## Computed density and volume per atom of crystals of space group I4_1/amd

Here we have 13 crystals of space group I4_1/amd. Their density and volume per atom were computed with PET-MAD-S 1.6, using UPET 0.3.1. Unlike the other columns, the mean atomic mass needs no calculation, since the formula fixes it.

```
crystal  density (g/cm³)  mean atomic mass (u)  volume per atom (Å³)
SiO2                 3.9                 20.03                  8.51
YPO4                 4.3                 30.65                 11.96
TiAl2                3.6                 33.94                 15.71
LiInO2               5.9                 38.44                 10.90
NbO2                 5.8                 41.63                 11.93
RuO2                 6.2                 44.36                 11.86
SrSi2                3.5                 47.93                 23.01
Si2Sn                3.9                 58.29                 24.62
CaGa2                4.4                 59.84                 22.49
ScCuSe2              5.5                 66.61                 20.06
IrO2                10.3                 74.74                 12.08
ScAgSe2              5.8                 77.69                 22.31
Bi2Se                8.6                165.64                 32.13
```

The largest volume per atom in the table belongs to Bi2Se (32.13 Å³), the smallest to SiO2 (8.51 Å³). On the whole, the volume per atom follows the mean atomic mass: a crystal with a higher mean atomic mass usually has a larger volume per atom.

Look at IrO2 and SrSi2 to see that the rule is not strict: IrO2 has a higher mean atomic mass (74.74 u against 47.93 u), but a smaller volume per atom (12.08 Å³ against 23.01 Å³). TiAl2 and RuO2 form one more exception. Although RuO2 has the higher mean atomic mass (44.36 u, compared with 33.94 u for TiAl2), the volume per atom of RuO2 is smaller, at 11.86 Å³ against 15.71 Å³. The 6 crystals that contain oxygen have a mean volume per atom of 11.21 Å³, and the others one of 22.90 Å³.